### On the band gap on the k-point mesh and net spin moment per atom of crystals that contain cadmium

The table below lists the band gap on the k-point mesh and net spin moment per atom of 16 crystals that contain cadmium, as calculated with r2SCAN in VASP 6.6.1. Prior to these calculations, PBE+U had been used to relax the crystal structures. A gap below 0.1 eV counts as zero. The mean atomic mass was determined from the chemical formula and not from the calculations.

| crystal | structure | gap on the k-point mesh (eV) | net moment per atom (μB) | mean atomic mass (u) |
|---|---|---|---|---|
| ZnCrCdO4 | P4_322 | 0.00 | 0.3 | 41.97 |
| CdCoO2 | Pbam | 0.00 | 0.0 | 50.84 |
| CdFeSi2O6 | C2/c | 0.00 | 0.4 | 32.04 |
| CrCdGeO5 | C2/c | 0.00 | 0.2 | 39.63 |
| Nb2CdNi2O9 | Cmc2_1 | 0.00 | 0.2 | 39.97 |
| CrCdGeO4 | Pnma | 0.13 | 0.0 | 43.00 |
| Cr2Cd3O7 | Cmcm | 0.17 | 0.0 | 46.10 |
| GaCd4FeO7 | P6_3/mmc | 0.49 | 0.4 | 52.86 |
| V2CdNiO6 | P1 | 0.60 | 0.4 | 36.90 |
| La2VCdO6 | P2_1/c | 0.65 | 0.1 | 53.72 |
| VTlCdF7 | Cmcm | 0.85 | 0.1 | 50.07 |
| Cd2CoWO6 | P2_1/c | 0.95 | 0.3 | 56.36 |
| CdFeAgF6 | P321 | 1.12 | 0.6 | 43.35 |
| Mn2CdSiO5 | P4/nmm | 1.18 | 0.0 | 36.71 |
| TiCdFe2O6 | R3 | 1.58 | 0.0 | 36.80 |
| MnCdC2O6 | R-3 | 2.73 | 0.0 | 28.74 |

For the 4 crystals in the table that contain chromium, the band gap on the k-point mesh averaged 0.08 eV. The remaining crystals averaged 0.85 eV. Across these crystals, the band gap on the k-point mesh varied without any evident pattern with respect to the net spin moment per atom.